## Table of volume per atom and band gap for crystals that contain nitrogen

Calculated here with LDA in VASP: volume per atom and band gap of 11 crystals that contain nitrogen, one row per crystal.

```
crystal  structure  volume per atom (Å³)  band gap (eV)
NbN      rock salt                  10.3           0.00
YN       rock salt                  14.0           0.01
HfTaN2        R-3m                  10.7           0.00
SiN2         I-42d                  16.2           0.00
Nb8N5         Cmmm                  12.2           0.00
AlN      rock salt                   8.1           4.80
MgIn2N2       R-3m                  14.0           0.47
AlN       wurtzite                  10.2           4.04
GaAlN2       P-4m2                  10.7           3.06
H4CN2O          P1                   9.4           3.81
CsSe2N        R-3m                  22.1           0.00
```

On the whole, volume per atom and band gap move in opposite directions. Where the volume per atom is larger, the band gap is mostly smaller. Compared with NbN, MgIn2N2 has a larger volume per atom, 14.0 Å³ against 10.3 Å³, and nevertheless a larger band gap, 0.47 eV against 0.00 eV. Also off the trend are YN and HfTaN2. The volume per atom of YN is larger (14.0 Å³ against 10.7 Å³), while its band gap is larger than that of HfTaN2 (0.01 eV against 0.00 eV). A pair worth recording: NbN and AlN (wurtzite), nearly matched in volume per atom (10.3 Å³, 10.2 Å³) but clearly apart in band gap (0.00 eV, 4.04 eV). CsSe2N has the largest volume per atom of the set, 22.1 Å³, while the smallest volume per atom is that of AlN (rock salt), 8.1 Å³.

With LDA, expect volumes a little below measurement and densities a little above.